**Defect formation energy and maximum atomic spin moment of point defects in crystals that contain sulfur**

Listed below are 14 point defects in crystals that contain sulfur with their defect formation energy and maximum atomic spin moment, all calculated with rVV10 using VASP 6.6.1.

| crystal | crystal structure | defect | defect formation energy (eV) | max. spin moment of an atom (μB) |
|---|---|---|---|---|
| MnSbS3 | R-3 | S-on-Sb antisite, cell of 30 atoms | 1.2 | 2.66 |
| NbFeS4 | P-6m2 | H interstitial, cell of 25 atoms | 1.5 | 1.77 |
| NbVMo2S8 | P-6m2 | V interstitial, cell of 37 atoms | -0.9 | 1.72 |
| WMoSe2S2 | P3m1 | Mo-on-Se antisite (next to 3 Mo), −1.5% biaxial strain in the (0001) plane, cell of 24 atoms | 4.0 | 1.70 |
| VPtSnS6 | Cm | S vacancy (next to 2 Sn and 1 V), cell of 26 atoms | 1.0 | 1.67 |
| WMoSe3S | Pmn2_1 | Mo-on-S antisite, cell of 24 atoms | 5.3 | 1.55 |
| Mo2TeSeS2 | P3m1 | Mo-on-Te antisite, cell of 24 atoms | 3.5 | 1.42 |
| NiPS3 | C2/m | S-on-Ni antisite, cell of 30 atoms | 2.7 | 1.17 |
| VMoTe3S | P3m1 | S-on-Mo antisite, cell of 24 atoms | 3.8 | 0.89 |
| MoTeS | P3m1 | S vacancy (site 3 of 4), cell of 35 atoms | 3.2 | 0.52 |
| P2S7 | P-1 | P vacancy (site 1 of 2), cell of 35 atoms | 1.8 | 0.30 |
| GaNiS2Br2 | Pmm2 | S interstitial, cell of 25 atoms | 0.7 | 0.18 |
| CdPbSeS | R3m | Pb vacancy, cell of 27 atoms | 2.2 | 0.00 |
| WMoTe2S2 | P-6m2 | W-on-Te antisite, cell of 24 atoms | 3.9 | 0.00 |

The table shows no clear relation between the defect formation energy and the maximum atomic spin moment.